Computed band gaps for a set of crystals of space group Fm-3m

The following table gives calculated values for the band gaps of 10 crystals of space group Fm-3m. The calculations were carried out in Quantum ESPRESSO 7.5 with LDA. Before these calculations were made, the structures were relaxed with PBEsol. The column of mean atomic masses requires no calculation of this kind, since it is determined by the formula alone.

```
crystal    mean atomic mass (u)  band gap (eV)
BaSrW2O6                     69            0.0
ScInTl2F6                    68            1.8
Rb2PtCl6                     64            1.7
Cs2KYCl6                     61            4.9
Sr2HfSnO6                    57            4.0
K2GaAuCl6                    56            0.0
WTeO6                        51            1.5
MgMn6InC2                    49            0.0
Sr2ZrSnO6                    48            4.1
Sr2TiSnO6                    44            3.1
```

As we go down the group in the series Sr2TiSnO6 3.1 eV, Sr2ZrSnO6 4.1 eV, Sr2HfSnO6 4.0 eV, the band gap does not follow a steady trend. Knowing the band gap of a crystal in this table does not allow a reliable guess at its mean atomic mass. It is useful to divide the table into two groups. For the 3 crystals that contain tin, the mean band gap is 3.7 eV. For the other crystals it is 1.4 eV.